Below you will find density of states near the Fermi level and maximum atomic spin moment of 15 point defects in crystals that contain iron. The numbers come from LAK calculations run in VASP. We did not relax the structures in this step. That had already been done with PBEsol.

| crystal | crystal structure | defect | DOS within 0.4 eV of the Fermi level (states/eV per atom) | max. spin moment of an atom (μB) |
|---|---|---|---|---|
| Ba2TaFeO6 | P4/mmm | 16.7% N | 0.093 | 3.45 |
| FeNi5Pt2 | P4/mmm | 20% Pd | 0.728 | 3.31 |
| Fe3Co2Ni | P4/mmm | 16.7% Pt | 0.469 | 3.27 |
| FeCoNiPt | Pmmm | 25% Al | 0.378 | 3.21 |
| Fe5Co4Pt | P4/mmm | 25% Ni | 0.478 | 3.20 |
| Fe3CoNi8 | Pmmm | 12.5% Al | 0.523 | 3.19 |
| Fe2Co3Ni3 | P4mm | 25% Ru | 0.592 | 3.11 |
| TaFe2 | cubic Laves | Fe-on-Ta antisite, cell of 24 atoms | 0.714 | 3.09 |
| AlFe3 | Cu3Au type | Fe-on-Al antisite, cell of 32 atoms | 0.505 | 2.99 |
| Fe7Co | Im-3m | 14.3% Zn | 0.321 | 2.80 |
| Ga2Fe6C | P4/mmm | 25% Zn | 0.586 | 2.77 |
| Fe3Ge | Cu3Au type | 25% As | 0.372 | 2.75 |
| Fe | bcc | Nb-doped, cell of 32 atoms | 0.570 | 2.71 |
| Fe3N | P6_322 | C interstitial, cell of 25 atoms | 0.671 | 2.69 |
| LuFe2 | cubic Laves | Zn-doped, cell of 24 atoms | 0.520 | 2.48 |

The maximum atomic spin moment is largest for Ba2TaFeO6 with 16.7% N, at 3.45 μB, and smallest for Zn-doped LuFe2, at 2.48 μB. We could not find any clear link between maximum atomic spin moment and density of states near the Fermi level in these results. If we split the table, the 5 crystals that contain nickel come to 3.22 μB on average for maximum atomic spin moment, and the remaining ones to 2.89 μB. The maximum atomic spin moment hardly differs between Fe7Co with 14.3% Zn (2.80 μB) and Ga2Fe6C with 25% Zn (2.77 μB), while the density of states near the Fermi level clearly does (0.321 states/eV per atom and 0.586 states/eV per atom).